The following 15 crystals that contain phosphorus were calculated with PBE+D3(BJ) in CP2K 2026.2, and the table gives their density, effective hole mass and volume per atom.

```
crystal      structure  density (g/cm³)  hole mass (mₑ)  volume per atom (Å³)
B4PN3             Pmm2              2.3           0.451                 10.40
AlBP2            P-4m2              2.7           0.321                 15.58
AlGa2P3         P6_3mc              3.5           0.293                 20.34
Al5AsP4           Imm2              2.7           0.441                 20.76
Ga2AsP           P-4m2              4.7           0.135                 21.67
Ga3InP4            R3m              4.3           0.217                 21.69
Li3PSe4          I-42m              3.5           0.882                 21.90
Al3Ga2As4P         R3m              4.1           0.195                 22.44
AlGa2In2P5         R3m              4.1           0.213                 22.46
GaInP2             R3m              4.4           0.156                 23.00
Ca4SbPO           I4mm              3.3           0.325                 23.42
Al5SbAs3P           Cm              3.6           0.353                 23.47
AlIn2P3          I-4m2              4.1           0.211                 23.76
Ca2PI             R-3m              3.5           0.648                 28.50
Ca8SbAsP2I4        P-1              3.7           0.580                 30.24
```

In this table the effective hole mass is largest for Li3PSe4 and smallest for Ga2AsP, with values of 0.882 mₑ and 0.135 mₑ. Crystals with a larger effective hole mass tend to have a lower density, though not in every case.

A counterexample is Ca8SbAsP2I4 against AlBP2: its effective hole mass is larger (0.580 mₑ against 0.321 mₑ), but its density of 3.7 g/cm³ is higher than the 2.7 g/cm³ of AlBP2. The mean effective hole mass is 0.202 mₑ over the 6 crystals that contain gallium and 0.468 mₑ over all other entries.